This memo covers 7 crystals that contain oxygen. Their band gap and effective electron mass come from MS2 calculations run in VASP 6.6.1 and are given in the table that follows.

| crystal | structure | band gap (eV) | electron mass (mₑ) |
|---|---|---|---|
| BaTiO3 | cubic perovskite | 2.14 | 0.618 |
| MgZrO3 | P4mm | 2.47 | 0.446 |
| KLiNb2O6 | R32 | 2.14 | 0.501 |
| Sc2AlGaO6 | R3 | 4.76 | 2.432 |
| GaInCdO4 | R3m | 0.86 | 0.161 |
| Y2O3 | R-3c | 4.74 | 0.488 |
| SnO2 | rutile | 1.39 | 0.193 |

The largest effective electron mass in the table belongs to Sc2AlGaO6, and the smallest effective electron mass belongs to GaInCdO4. The table shows a positive tendency between effective electron mass and band gap. A larger effective electron mass mostly comes with a larger band gap. When BaTiO3 and Y2O3 are compared, the tendency is reversed: BaTiO3 has the larger effective electron mass, 0.618 mₑ against 0.488 mₑ, yet its band gap is smaller, 2.14 eV against 4.74 eV. Whether all of these crystals can be made is not something these calculations show, and a few exist only on paper.